### Calculated mean nearest-neighbour distance, formation energy and density of crystals of space group Cmmm that contain silicon

Using VASP 6.6.1, we computed the mean nearest-neighbour distance, formation energy and density of 14 crystals of space group Cmmm that contain silicon at the PBEsol level. The results are listed in the table. The mean atomic mass is determined by the composition and is therefore not an outcome of the calculations.

```
crystal     mean atomic mass (u)  mean nearest-neighbour distance (Å)  formation energy (eV/atom)  density (g/cm³)
MoSiO4                      31.3                                 1.81                      -2.347              5.6
ScZrNi4Si4                  48.3                                 2.38                      -0.879              6.0
YNiSi3                      46.4                                 2.39                      -0.780              4.8
Co3NiSi8                    38.3                                 2.29                      -0.576              5.1
Co3RuSi8                    41.9                                 2.31                      -0.506              5.3
Ir3RuSi8                    75.2                                 2.44                      -0.497              8.2
Ni3IrSi8                    49.4                                 2.35                      -0.481              6.0
Ba3LaSi8                    64.6                                 2.69                      -0.439              4.6
SrCaCu4Si4                  49.4                                 2.53                      -0.421              5.0
TiNi2IrSi8                  48.5                                 2.36                      -0.390              5.7
HfV2Si3                     60.8                                 2.50                      -0.371              7.2
Ba3CaSi8                    56.4                                 2.68                      -0.363              4.0
Ti3NiSi8                    35.6                                 2.49                      -0.339              3.9
CdAuSi8                     53.4                                 2.44                       0.205              4.9
```

A higher mean atomic mass is, for most of the crystals, accompanied by a larger mean nearest-neighbour distance. This trend is not without exceptions. Ni3IrSi8 has a higher mean atomic mass than Ti3NiSi8 (49.4 u against 35.6 u), yet its mean nearest-neighbour distance is smaller (2.35 Å against 2.49 Å). With a mean nearest-neighbour distance of 2.69 Å, Ba3LaSi8 stands at the upper end of the range, while MoSiO4, at 1.81 Å, marks the lower end.